## Table of volume per atom and density for crystals of three elements

Below are the volume per atom and density of 14 crystals of three elements. All values were calculated with PBE+D3(BJ) using SIESTA 5.4.2.

```
crystal,structure,volume per atom (Å³),density (g/cm³)
LiLaF4,P-6m2,12.3,5.01
MgZnO2,Cmmm,12.7,3.99
ZnCdO2,Pmc2_1,14.2,6.14
Al2PN,P3m1,15.0,2.74
InAgO2,R-3m,15.2,6.94
MgSnO2,Imma,16.6,4.37
Ga2AsN,P-4m2,17.0,5.59
RbAsO2,Pbcm,19.6,4.08
LiGaCl4,C2/m,21.2,2.85
Na2BrCl,R-3m,23.8,2.81
ZnCd3Se4,P-43m,26.7,5.58
Ga2BiAs,P-4m2,27.8,6.33
Ga2TeSe,P-6m2,27.9,5.15
AlGa3Sb4,Cc,29.4,5.11
```

Put side by side, the volume per atom and density values show no clear pattern. To get a density in g/cm³, take the mean atomic mass in u, divide it by the volume per atom in Å³, and multiply the result by 1.6605.

The mean volume per atom is 24.7 Å³ among the 5 crystals that contain gallium and 17.3 Å³ among those that don't. The volume per atom ranges from 12.3 Å³ for LiLaF4 up to 29.4 Å³ for AlGa3Sb4.